I ran vdW-DF-C09 calculations in SIESTA for 10 crystals that contain barium, and the table gives their band gap and effective electron mass. Before these calculations, I relaxed the crystal structures with r2SCAN. Unlike the other columns, the mean atomic mass follows from the formula alone and needs no calculation.

| crystal | structure | band gap (eV) | mean atomic mass (u) | electron mass (mₑ) |
|---|---|---|---|---|
| BaCaTi2O6 | Amm2 | 2.1 | 36.9 | 0.660 |
| BaZrAl2O6 | R32 | 3.0 | 37.9 | 1.437 |
| Ba2CaTi3O9 | P-3m1 | 1.8 | 40.2 | 0.553 |
| Ba2SrTi3O9 | Cmmm | 1.8 | 43.3 | 0.559 |
| Ba2SrTi3O9 | P-3m1 | 1.8 | 43.3 | 0.554 |
| BaCaSn2O6 | P4/mmm | 0.9 | 51.1 | 0.169 |
| Ba2Ti3PbO9 | P-3m1 | 1.8 | 51.3 | 0.595 |
| BaSrHfTiO6 | Pmmm | 2.3 | 54.7 | 0.612 |
| Ba2HfTiO6 | P4/mmm | 2.3 | 59.7 | 0.619 |
| BaCaHf2O6 | Amm2 | 3.6 | 63.0 | 0.649 |

The band gap is largest for BaCaHf2O6 (3.6 eV) and smallest for BaCaSn2O6 (0.9 eV). Crystals with a larger effective electron mass mostly have a larger band gap as well. Against this trend, BaCaTi2O6 has a band gap of 2.1 eV, which is smaller than the 2.3 eV of BaSrHfTiO6, although its effective electron mass of 0.660 mₑ is larger than the 0.612 mₑ of BaSrHfTiO6. The 3 crystals that contain hafnium have a mean band gap of 2.7 eV, the others a mean of 1.9 eV.